# Point defects in crystals that contain phosphorus: density of states near the Fermi level and defect formation energy

The table lists the density of states near the Fermi level and defect formation energy of 12 point defects in crystals that contain phosphorus, calculated with LDA in VASP.

<table>
<tr><th>crystal</th><th>crystal structure</th><th>defect</th><th>DOS within 0.4 eV of the Fermi level (states/eV per atom)</th><th>defect formation energy (eV)</th></tr>
<tr><td>CdSiP2</td><td>P3m1</td><td>Cd-on-P antisite (next to 1 Cd and 3 Si), cell of 36 atoms</td><td>0.288</td><td>1.069</td></tr>
<tr><td>Ga3SbAsP</td><td>P3m1</td><td>Li interstitial, cell of 25 atoms</td><td>0.150</td><td>0.039</td></tr>
<tr><td>AlInSbP</td><td>R3m</td><td>In-on-Al antisite, cell of 28 atoms</td><td>0.102</td><td>0.182</td></tr>
<tr><td>AlIn2AsP2</td><td>P-3m1</td><td>As vacancy, cell of 23 atoms</td><td>0.319</td><td>0.234</td></tr>
<tr><td>BaPtP</td><td>P2_13</td><td>Ba vacancy, cell of 23 atoms</td><td>0.383</td><td>3.072</td></tr>
<tr><td>BaCuP</td><td>P6_3/mmc</td><td>H interstitial, cell of 25 atoms</td><td>0.241</td><td>-0.163</td></tr>
<tr><td>In2Pt10AsP</td><td>Pmmm</td><td>P-on-In antisite, cell of 28 atoms</td><td>0.317</td><td>2.087</td></tr>
<tr><td>MnRhP4</td><td>P2/m</td><td>P-on-Mn antisite, cell of 24 atoms</td><td>0.282</td><td>4.183</td></tr>
<tr><td>TaWMo3P5</td><td>P3m1</td><td>Mo-on-P antisite (site 4 of 5), cell of 30 atoms</td><td>0.408</td><td>4.907</td></tr>
<tr><td>Mg4P2Se</td><td>P4/mmm</td><td>P vacancy, cell of 27 atoms</td><td>0.245</td><td>0.314</td></tr>
<tr><td>Al5BP2N4</td><td>P3m1</td><td>Al vacancy (site 3 of 5), cell of 35 atoms</td><td>0.103</td><td>1.823</td></tr>
<tr><td>Al2Ga2PN3</td><td>Pmm2</td><td>Al-on-Ga antisite (next to 4 N), cell of 32 atoms</td><td>0.048</td><td>-1.746</td></tr>
</table>

The density of states near the Fermi level mostly follows the defect formation energy. A crystal whose defect formation energy is higher usually also has a higher density of states near the Fermi level. The P-on-Mn antisite in MnRhP4 goes against this tendency. Its defect formation energy is higher than that of the As vacancy in AlIn2AsP2 (4.183 eV against 0.234 eV), yet its density of states near the Fermi level is lower (0.282 states/eV per atom against 0.319 states/eV per atom). The same happens for the In-on-Al antisite in AlInSbP compared with the H interstitial in BaCuP. With 0.182 eV against -0.163 eV, the In-on-Al antisite in AlInSbP has the higher defect formation energy of the two, while its density of states near the Fermi level (0.102 states/eV per atom) is lower than that of the H interstitial in BaCuP (0.241 states/eV per atom). The defects are neutral, and their energies are for atoms exchanged with the pure elements.